### Distance to the site's neighbours, density of states near the Fermi level and change in volume per atom in germanium-doped crystals

Calculations with PBEsol in VASP gave the distance to the site's neighbours, density of states near the Fermi level and change in volume per atom of 12 germanium-doped crystals. The table shows the results.

```json
[
  {"crystal": "B6AsP2N3", "crystal structure": "Cm", "defect": "Ge-doped, cell of 24 atoms", "mean distance to neighbours (Å)": 1.976, "DOS within 0.4 eV of the Fermi level (states/eV per atom)": 0.05, "change in volume (%)": 1.04},
  {"crystal": "Ga2SbAs", "crystal structure": "R3m", "defect": "Ge-doped, cell of 28 atoms", "mean distance to neighbours (Å)": 2.452, "DOS within 0.4 eV of the Fermi level (states/eV per atom)": 0.13, "change in volume (%)": -0.29},
  {"crystal": "Ga2InBi2Sb", "crystal structure": "P3m1", "defect": "Ge-doped, cell of 24 atoms", "mean distance to neighbours (Å)": 2.797, "DOS within 0.4 eV of the Fermi level (states/eV per atom)": 0.15, "change in volume (%)": 0.93},
  {"crystal": "SrAl2GaAs", "crystal structure": "P3m1", "defect": "Ge-doped, cell of 30 atoms", "mean distance to neighbours (Å)": 2.537, "DOS within 0.4 eV of the Fermi level (states/eV per atom)": 0.26, "change in volume (%)": -0.24},
  {"crystal": "NbSi2", "crystal structure": "P6_422", "defect": "Ge-doped, cell of 27 atoms", "mean distance to neighbours (Å)": 2.861, "DOS within 0.4 eV of the Fermi level (states/eV per atom)": 0.33, "change in volume (%)": 0.57},
  {"crystal": "Ta5Si3", "crystal structure": "I4/mcm", "defect": "Ge-doped, cell of 32 atoms", "mean distance to neighbours (Å)": 2.605, "DOS within 0.4 eV of the Fermi level (states/eV per atom)": 0.35, "change in volume (%)": 0.38},
  {"crystal": "Al3Cu", "crystal structure": "C2/m", "defect": "Ge-doped, cell of 36 atoms", "mean distance to neighbours (Å)": 2.779, "DOS within 0.4 eV of the Fermi level (states/eV per atom)": 0.35, "change in volume (%)": 0.22},
  {"crystal": "LiGa2Ir", "crystal structure": "Heusler", "defect": "Ge-doped, cell of 32 atoms", "mean distance to neighbours (Å)": 2.585, "DOS within 0.4 eV of the Fermi level (states/eV per atom)": 0.38, "change in volume (%)": 0.16},
  {"crystal": "Al3CoNiCu", "crystal structure": "Amm2", "defect": "Ge-doped, cell of 24 atoms", "mean distance to neighbours (Å)": 2.632, "DOS within 0.4 eV of the Fermi level (states/eV per atom)": 0.39, "change in volume (%)": 2.75},
  {"crystal": "Co2NiS4", "crystal structure": "spinel", "defect": "Ge-doped, cell of 28 atoms", "mean distance to neighbours (Å)": 2.364, "DOS within 0.4 eV of the Fermi level (states/eV per atom)": 0.55, "change in volume (%)": 2.68},
  {"crystal": "LaCuSi", "crystal structure": "P6_3/mmc", "defect": "Ge-doped, cell of 24 atoms", "mean distance to neighbours (Å)": 2.475, "DOS within 0.4 eV of the Fermi level (states/eV per atom)": 0.60, "change in volume (%)": 0.31},
  {"crystal": "HfAlTlBi2", "crystal structure": "P-4m2", "defect": "Ge-doped, cell of 25 atoms", "mean distance to neighbours (Å)": 2.731, "DOS within 0.4 eV of the Fermi level (states/eV per atom)": 0.64, "change in volume (%)": -2.00}
]
```

- The lowest density of states near the Fermi level belongs to Ge-doped B6AsP2N3 (0.05 states/eV per atom). The highest belongs to Ge-doped HfAlTlBi2 (0.64 states/eV per atom).
- We find no clear link between the density of states near the Fermi level and the distance to the site's neighbours here.
- The mean density of states near the Fermi level is 0.15 states/eV per atom for the 3 crystals that contain arsenic. It is 0.42 states/eV per atom for the remaining ones.